With PBE in VASP, we calculate the band gap and surface energy of 13 films that contain aluminium and list them below.

| crystal | crystal structure | film | band gap (eV) | surface energy (J/m²) |
|---|---|---|---|---|
| AlPd(110) | CsCl type | 10.9 Å | 0.00 | 1.2 |
| Al3GaSb2P2(11-20) | R3m | 6.2 Å | 0.19 | 0.6 |
| LiYAlSi2(100) | Imm2 | 8.1 Å | 0.00 | 1.0 |
| AlNiCu(11-20) | P3m1 | 4.0 Å | 0.00 | 1.6 |
| Al2Ga(001) | Immm | 13.0 Å | 0.00 | 0.9 |
| AlWMo2N4(010) | Cm | 7.7 Å | 0.00 | 1.3 |
| Al3PN2(100) | Imm2 | 8.4 Å | 1.67 | 1.1 |
| Al2CuIr(110) | Cmme | 10.8 Å | 0.00 | 1.6 |
| AlGa3SbAs3(11-20) | P3m1 | 8.3 Å | 1.14 | 0.4 |
| Al3Ni(010) | Pnma | 3.7 Å | 0.00 | 1.7 |
| AlGa4Sb5(11-20) | R3m | 8.8 Å | 0.61 | 0.5 |
| HfAl2PbO6(11-20) | P-3m1 | 5.2 Å | 2.02 | 0.6 |
| AlSb(110) | zinc blende | 15.4 Å | 0.59 | 0.5 |

Crystals with a larger band gap mostly have a lower surface energy. Al3PN2(100) and Al3GaSb2P2(11-20) break the tendency. The band gap is larger for Al3PN2(100) (1.67 eV, against 0.19 eV), while the surface energy is higher for Al3PN2(100) (1.1 J/m², against 0.6 J/m²). The mean surface energy comes to 0.5 J/m² for the 4 crystals that contain antimony, against 1.2 J/m² for the rest.